## Calculated volume per atom, density and minimum optical phonon frequency for crystals of space group P-3m1 that contain fluorine

The table below lists 11 crystals of space group P-3m1 that contain fluorine with their volume per atom, density and minimum optical phonon frequency, all of them calculated with SevenNet-0 in SevenNet.

| crystal | volume per atom (Å³) | density (g/cm³) | min. optical phonon at Γ (cm⁻¹) |
|---|---|---|---|
| K5LiF6 | 17.75 | 2.5 | -208 |
| Na2LiFeF6 | 13.83 | 2.7 | -110 |
| Sc3C2F | 13.08 | 3.8 | -89 |
| Ca2NF | 16.08 | 2.9 | -42 |
| K2LiFeF6 | 15.08 | 2.8 | -27 |
| Ag3Br2F | 21.39 | 6.5 | 17 |
| Cs2LiFeF6 | 18.33 | 4.0 | 26 |
| Na5LiF6 | 12.15 | 2.7 | 64 |
| Ca2PbF6 | 15.17 | 4.9 | 67 |
| MgMn2F6 | 11.46 | 4.0 | 102 |
| LuF3 | 13.76 | 7.0 | 138 |

There is a tendency here: where the minimum optical phonon frequency is higher, the density is usually higher too. Compare Na5LiF6 with Sc3C2F. The minimum optical phonon frequency is higher for Na5LiF6 (64 cm⁻¹ against -89 cm⁻¹), but the density of Na5LiF6 is lower (2.7 g/cm³ against 3.8 g/cm³). Of all the crystals here, the minimum optical phonon frequency is highest for LuF3 (138 cm⁻¹) and lowest for K5LiF6 (-208 cm⁻¹). The phonon frequencies here follow a convention worth spelling out: a negative value marks an imaginary frequency, and an imaginary frequency says the structure can't stay stable in this form.